### Band gaps of crystals that contain lithium

Elk 10.4.9 calculations with LDA gave the band gaps of the 8 crystals that contain lithium set out in the table. Before these calculations, all structures were relaxed with PBEsol. The column of mean atomic mass comes from the chemical formula, not from the calculations.

```
crystal     structure  mean atomic mass (u)  band gap (eV)
Li2ZrF6         P-31m                  24.3          6.822
Li2BrCl          P3m1                  32.3          4.796
LiRuN          P6_3mc                  40.7          0.293
LiAgS    half-Heusler                  49.0          0.191
Li2TiTa          Pmm2                  60.7          0.000
LiAgSe   half-Heusler                  64.6          0.000
LiAgTe   half-Heusler                  80.8          0.216
Li2AuSn         F-43m                  82.4          0.000
```

In the series LiAgS 0.191 eV, LiAgSe 0.000 eV, LiAgTe 0.216 eV, only one element is swapped for the next one down its group, and the band gap does not move in one direction all the way. There is a general tendency in the table for a larger band gap to go with a lower mean atomic mass, although it does not hold for every pair. It does not hold for LiAgTe against Li2TiTa: band gap 0.216 eV against 0.000 eV, but mean atomic mass 80.8 u against 60.7 u, so the mean atomic mass of LiAgTe is higher.